Table of minimum direct gap, ionisation energy and electron affinity, films with (010) faces

The table lists 9 films with (010) faces with their minimum direct gap, ionisation energy and electron affinity, calculated with PBE+D3 in SIESTA. Geometries: relaxed earlier with PBEsol.

| crystal | crystal structure | film | minimum direct gap (eV) | ionisation energy (eV) | electron affinity (eV) |
|---|---|---|---|---|---|
| LaBO3(010) | Pnma | 7.6 Å | 3.7 | 6.136 | 2.48 |
| SiO2(010) | Cc | 4.4 Å | 5.6 | 8.320 | 2.72 |
| Na2Ag3Cl5(010) | C2/m | 5.9 Å | 2.2 | 5.108 | 2.95 |
| MgGeN2(010) | Pna2_1 | 10.0 Å | 2.2 | 5.297 | 3.07 |
| SbPO4(010) | P2_1/m | 18.2 Å | 3.7 | 6.753 | 3.19 |
| MgZn3SeS3(010) | Cm | 7.8 Å | 3.0 | 6.214 | 3.21 |
| MgZn2Cd2Te5(010) | Imm2 | 8.9 Å | 2.0 | 5.240 | 3.29 |
| Al2GaInSb4(010) | Cm | 8.8 Å | 1.1 | 4.570 | 3.82 |
| Si2GeN4(010) | P2_1/m | 5.9 Å | 1.6 | 6.048 | 4.41 |

Of all entries, the minimum direct gap is largest for SiO2(010), at 5.6 eV, and smallest for Al2GaInSb4(010), at 1.1 eV. As a rule, the ionisation energy rises with the minimum direct gap in this table. Against the tendency, the ionisation energy of Na2Ag3Cl5(010) is lower than that of Si2GeN4(010) (5.108 eV against 6.048 eV), although Na2Ag3Cl5(010) has the larger minimum direct gap (2.2 eV against 1.6 eV). Split by whether they contain oxygen, the crystals give mean minimum direct gaps of 4.3 eV (3 crystals) and 2.0 eV (the rest).